## Crystals of two elements: density and mean nearest-neighbour distance

The table below lists the density and mean nearest-neighbour distance of 7 crystals of two elements, calculated with PET-MAD-S 1.6 in UPET. The mean atomic mass in the table is not a calculated result. It follows directly from the formula.

\begin{tabular}{lrrrr}
\hline
crystal & structure & density (g/cm³) & mean atomic mass (u) & mean nearest-neighbour distance (Å) \\
\hline
W2N & CdI2 type & 17.36 & 127 & 2.181 \\
InCu5 & R32 & 9.18 & 72 & 2.594 \\
In2Te3 & P6\_1 & 5.56 & 122 & 2.796 \\
CuBr & rock salt & 6.27 & 72 & 2.668 \\
ZnCu & CsCl type & 8.62 & 64 & 2.527 \\
AlSb & Pa-3 & 4.58 & 74 & 2.642 \\
Ta3C2 & P-3m1 & 14.72 & 113 & 2.189 \\
\hline
\end{tabular}

As a rule, the mean nearest-neighbour distance goes down as the density goes up, though not in every case. It does not hold for InCu5 and ZnCu. Here the crystal with the higher density, InCu5 (9.18 g/cm³ against 8.62 g/cm³), is also the one whose mean nearest-neighbour distance is larger (2.594 Å against 2.527 Å). The largest mean nearest-neighbour distance belongs to In2Te3, and the smallest to W2N.